# Maximum atomic spin moment and band gap across crystals that contain chlorine

The table lists maximum atomic spin moment and band gap for 7 crystals that contain chlorine, all computed with HSE06 in VASP. All structures had been relaxed with r2SCAN+rVV10 before these runs.

| crystal | structure | max. spin moment of an atom (μB) | band gap (eV) |
|---|---|---|---|
| ReTe2Cl12 | P-1 | 2.5 | 2.34 |
| VCl3 | R-3 | 1.9 | 2.58 |
| CrClO | Pmmn | 2.9 | 3.21 |
| CrCl3 | R-3 | 3.0 | 3.83 |
| NiCl2 | R-3m | 1.6 | 4.03 |
| CoCl2 | CdI2 type | 2.7 | 4.08 |
| CoCl2 | R-3m | 2.7 | 4.09 |

Here the band gap and the maximum atomic spin moment look unrelated. NiCl2 and CoCl2 (R-3m) have nearly the same band gap (4.03 eV, 4.09 eV) but clearly different maximum atomic spin moment: 1.6 μB vs 2.7 μB.